### Calculated net spin moment per atom and density of states near the Fermi level of films with (010) faces

All entries are calculated values: the net spin moment per atom and density of states near the Fermi level of 8 films with (010) faces, computed with LDA using FLEUR. The crystal structures used here had previously been relaxed with PBE.

```
crystal,crystal structure,film,net moment per atom (μB),DOS within 0.2 eV of the Fermi level (states/eV per atom)
Mn2Fe3Co5(010),–,"10 Å, Mn at the surface",2.2,1.2
Fe5Ni(010),Cmmm,18.1 Å,2.2,1.3
FeCo(010),–,"10 Å, Fe at the surface",2.2,1.1
FeNi(010),P4/mmm,7.2 Å,1.7,1.4
Co2Rh(010),Immm,3.6 Å,1.5,1.8
Ti2Fe3Co5(010),–,"10 Å, Ti at the surface",1.2,1.1
Fe3Co5W2(010),–,"10 Å, W at the surface",1.2,1.4
TiMoSi2(010),–,"8 Å, Mo at the surface",0.0,0.8
```

Neither a rising nor a falling trend of the density of states near the Fermi level with the net spin moment per atom can be identified in these data.